The following table reports calculated density and mean nearest-neighbour distance for 19 crystals that contain niobium, obtained with PBE+D3(BJ) in VASP. Unlike the other columns, the mean atomic mass does not result from the calculations and is obtained from the formula alone. Not every crystal treated here is necessarily one that can be made, since calculations of this kind do not show this, and some exist only on paper.

```
crystal         structure  mean atomic mass (u)  density (g/cm³)  mean nearest-neighbour distance (Å)
NbS2                 R-3m                  52.3            4.601                               2.4671
NbAlAs2Cl2           P2/m                  56.8            4.692                               2.5305
NbMoS4                 Cm                  52.8            4.980                               2.4155
TaNb3TeS7              Cm                  67.6            5.709                               2.4825
NbReMo2S8           P-6m2                  60.6            5.732                               2.4127
YNbSe4              P-6m2                  82.9            5.779                               2.7227
NbSbAs2F2           P-6m2                  67.1            6.327                               2.5814
NbTeS                 R3m                  84.2            6.446                               2.5723
NbFeSe4                Cm                  77.4            6.568                               2.4394
Nb2Mo2Te3Se2S3         Pm                  84.6            6.692                               2.5109
Ta3NbS8              Imm2                  74.4            6.722                               2.4623
NbSbBr               P3m1                  98.2            7.075                               2.7419
NbBiTe4            Pmn2_1                 135.4            7.440                               2.8258
Nb2Re2Se5S3          P3m1                  87.4            7.485                               2.4887
TaNbO4                 Cm                  56.3            7.556                               2.0307
NbReMo2Se8           Imm2                  91.9            7.666                               2.5277
Ta3NbBr4N4           P3m1                  84.3            8.180                               2.2571
NbWTe4             P2_1/m                 131.2            8.808                               2.7670
Nb2Bi4Te5Se          P3m1                 144.9            8.957                               2.9627
```

The largest mean nearest-neighbour distance in the table belongs to Nb2Bi4Te5Se (2.9627 Å) and the smallest mean nearest-neighbour distance to TaNbO4 (2.0307 Å). A higher mean atomic mass is, for most of the crystals, accompanied by a larger mean nearest-neighbour distance. For Ta3NbBr4N4 and NbAlAs2Cl2 the trend is reversed: Ta3NbBr4N4 has the higher mean atomic mass of the two (84.3 u against 56.8 u), while its mean nearest-neighbour distance is smaller (2.2571 Å against 2.5305 Å). The same kind of exception also holds for Nb2Re2Se5S3 and NbSbAs2F2, where the mean atomic mass of Nb2Re2Se5S3 (87.4 u) is higher than that of NbSbAs2F2 (67.1 u), although the mean nearest-neighbour distance of Nb2Re2Se5S3 (2.4887 Å) is smaller than the 2.5814 Å of NbSbAs2F2.